In the table below are the formation energy, density of states near the Fermi level, Fermi velocity and volume per atom of 12 crystals of two elements. These values were not taken from elsewhere but calculated by us with PBEsol in VASP 6.6.1.

```
crystal	structure	formation energy (eV/atom)	DOS within 0.2 eV of the Fermi level (states/eV per atom)	mean Fermi velocity (×10⁵ m/s)	volume per atom (Å³)
AgIr3	Cmmm	0.369	1.555	3.185	14.573
Cu3Pb	I4/mmm	0.248	0.286	8.874	14.842
MoSb	WC type	0.208	0.478	5.311	19.270
ZrV2	I4/mmm	0.097	1.268	2.650	16.028
Co3Rh	Cu3Au type	0.069	1.395	3.022	11.335
SnPb	P2/c	0.056	0.593	9.376	29.090
Pd3Pt	P-6m2	0.030	2.173	2.527	14.712
Fe3Mo	Cu3Au type	0.022	1.101	3.151	11.274
AgSn2	I4/mmm	-0.001	0.389	9.825	22.863
SnSb	I-4m2	-0.001	0.519	10.298	27.720
Nb2Ru	I4/mmm	-0.175	0.923	4.103	16.146
VP	NiAs type	-0.917	0.606	2.579	12.884
```

The table suggests that a higher density of states near the Fermi level goes, more often than not, with a lower Fermi velocity. Against this trend, AgIr3 combines a higher density of states near the Fermi level than VP (1.555 states/eV per atom versus 0.606 states/eV per atom) with a Fermi velocity that is higher (3.185 ×10⁵ m/s versus 2.579 ×10⁵ m/s). With a density of states near the Fermi level of 0.519 states/eV per atom against 0.286 states/eV per atom for Cu3Pb, SnSb too has the higher density of states near the Fermi level of its pair, and yet its Fermi velocity, at 10.298 ×10⁵ m/s, is higher than the 8.874 ×10⁵ m/s found for Cu3Pb. Of all the entries, Pd3Pt shows the highest density of states near the Fermi level, namely 2.173 states/eV per atom, and Cu3Pb the lowest, namely 0.286 states/eV per atom. Taking the mean density of states near the Fermi level separately, we obtain 0.500 states/eV per atom for the 3 crystals that contain tin and 1.087 states/eV per atom for all others.